The table below lists the density of states near the Fermi level and Fermi velocity of 9 crystals that contain carbon, calculated at the r2SCAN level with GPAW. All structures were first relaxed at the PBEsol level. The mean atomic mass is not a calculated result: it follows directly from the chemical formula.

| crystal | DOS within 0.2 eV of the Fermi level (states/eV per atom) | mean Fermi velocity (×10⁵ m/s) | mean atomic mass (u) |
|---|---|---|---|
| CrC (WC type) | 0.289 | 3.857 | 32.0 |
| V2C (P-3m1) | 0.402 | 2.334 | 38.0 |
| NbVC2 (P-6m2) | 0.479 | 4.340 | 42.0 |
| TiSnC2 (R-3m) | 0.168 | 5.005 | 47.6 |
| NbSiGeC (P3m1) | 0.328 | 6.155 | 51.4 |
| MoC (zinc blende) | 0.598 | 3.969 | 54.0 |
| VWCN (P3m1) | 0.170 | 2.918 | 65.2 |
| TaMoC2 (Imm2) | 0.569 | 3.405 | 75.2 |
| GeSnPbC (P3m1) | 0.211 | 3.880 | 102.6 |

The Fermi velocity and the density of states near the Fermi level do not appear to be related in any consistent way here.

Whether each of these crystals can actually be prepared is not shown by such calculations, and some of them are purely hypothetical.